# Crystals of space group Pmm2 that contain sulfur, with calculated lattice parameter a, longitudinal speed of sound and transverse speed of sound

For 15 crystals of space group Pmm2 that contain sulfur, the lattice parameter a, longitudinal speed of sound and transverse speed of sound were calculated with MACE-MPA-0, using MACE. The results are given in the following table.

```json
[
  {"crystal": "Hg4Te2SeS", "a (Å)": 4.5331, "longitudinal speed of sound (km/s)": 2.78, "transverse speed of sound (km/s)": 1.38},
  {"crystal": "SnPbSeS", "a (Å)": 4.2343, "longitudinal speed of sound (km/s)": 3.02, "transverse speed of sound (km/s)": 1.44},
  {"crystal": "CdHgSeS", "a (Å)": 4.3326, "longitudinal speed of sound (km/s)": 3.15, "transverse speed of sound (km/s)": 1.46},
  {"crystal": "MgPbSeS", "a (Å)": 4.2804, "longitudinal speed of sound (km/s)": 3.34, "transverse speed of sound (km/s)": 1.79},
  {"crystal": "Zn2Cd2Te2SeS", "a (Å)": 4.2777, "longitudinal speed of sound (km/s)": 3.59, "transverse speed of sound (km/s)": 1.81},
  {"crystal": "CdCuSeS", "a (Å)": 4.0292, "longitudinal speed of sound (km/s)": 3.77, "transverse speed of sound (km/s)": 1.63},
  {"crystal": "Zn3CdTe2SeS", "a (Å)": 4.2722, "longitudinal speed of sound (km/s)": 3.82, "transverse speed of sound (km/s)": 1.97},
  {"crystal": "Mg3CdTe3S", "a (Å)": 4.4833, "longitudinal speed of sound (km/s)": 3.85, "transverse speed of sound (km/s)": 1.92},
  {"crystal": "MnCd3S4", "a (Å)": 4.1568, "longitudinal speed of sound (km/s)": 4.09, "transverse speed of sound (km/s)": 1.86},
  {"crystal": "InCuSO", "a (Å)": 3.6940, "longitudinal speed of sound (km/s)": 4.10, "transverse speed of sound (km/s)": 1.86},
  {"crystal": "MgCdSeS", "a (Å)": 4.1925, "longitudinal speed of sound (km/s)": 4.21, "transverse speed of sound (km/s)": 2.02},
  {"crystal": "PdPtS2", "a (Å)": 3.5174, "longitudinal speed of sound (km/s)": 4.24, "transverse speed of sound (km/s)": 1.80},
  {"crystal": "Zn4TeSeS2", "a (Å)": 4.0394, "longitudinal speed of sound (km/s)": 4.28, "transverse speed of sound (km/s)": 2.24},
  {"crystal": "Hf2SN", "a (Å)": 3.1426, "longitudinal speed of sound (km/s)": 5.14, "transverse speed of sound (km/s)": 2.76},
  {"crystal": "LiNbSO", "a (Å)": 3.1454, "longitudinal speed of sound (km/s)": 5.52, "transverse speed of sound (km/s)": 2.63}
]
```

Of all entries, Hf2SN has the highest transverse speed of sound (2.76 km/s) and Hg4Te2SeS the lowest (1.38 km/s). The data show that a higher transverse speed of sound is usually found alongside a higher longitudinal speed of sound. Compared with Zn3CdTe2SeS, PdPtS2 has a higher longitudinal speed of sound, 4.24 km/s against 3.82 km/s. Its transverse speed of sound, however, is lower: 1.80 km/s against 1.97 km/s. Of the crystals listed, 9 contain selenium. Their mean transverse speed of sound is 1.75 km/s, while that of the others is 2.14 km/s.